### Crystals that contain oxygen: maximum atomic spin moments

For 14 crystals that contain oxygen, the table gives the maximum atomic spin moments that VASP yields at the r2SCAN level. We take the crystal structures as relaxed with PBE+U and do not relax them again. The formula alone fixes the mean atomic mass, so the calculations do not affect it.

| crystal | max. spin moment of an atom (μB) | mean atomic mass (u) |
|---|---|---|
| Mn3O2F4 (P4_2/mnm) | 4.53 | 30.3 |
| Mn4Fe3PbO12 (R-3) | 4.03 | 39.3 |
| Mn2CrIn3O9 (Cmcm) | 4.00 | 43.4 |
| Mn2ZnO4 (Fddd) | 3.71 | 34.2 |
| BaFe2As2O8 (R-3) | 3.66 | 40.5 |
| Mn2Cd4O7 (Cmce) | 3.62 | 51.7 |
| Ba2CrSeO6 (Fm-3m) | 3.08 | 50.2 |
| CrCuSO5 (C2/m) | 2.95 | 28.4 |
| Ba3LaCrO6 (R-3c) | 2.85 | 63.5 |
| CrAg4SnO6 (P6_322) | 2.83 | 58.2 |
| NaVCr3O8 (Cm) | 2.76 | 27.5 |
| V2ZnCoO7 (C2) | 2.63 | 30.7 |
| Sr3V2ZnO9 (P-3m1) | 0.00 | 38.3 |
| Sr3AlCoO6 (R-3c) | 0.00 | 40.4 |

Despite a similar mean atomic mass, 40.5 u for BaFe2As2O8 and 40.4 u for Sr3AlCoO6, the two differ clearly in the maximum atomic spin moment: 3.66 μB against 0.00 μB. The maximum atomic spin moment does not follow the mean atomic mass in any clear way here. The 5 crystals that contain manganese have a mean maximum atomic spin moment of 3.98 μB, the others one of 2.31 μB.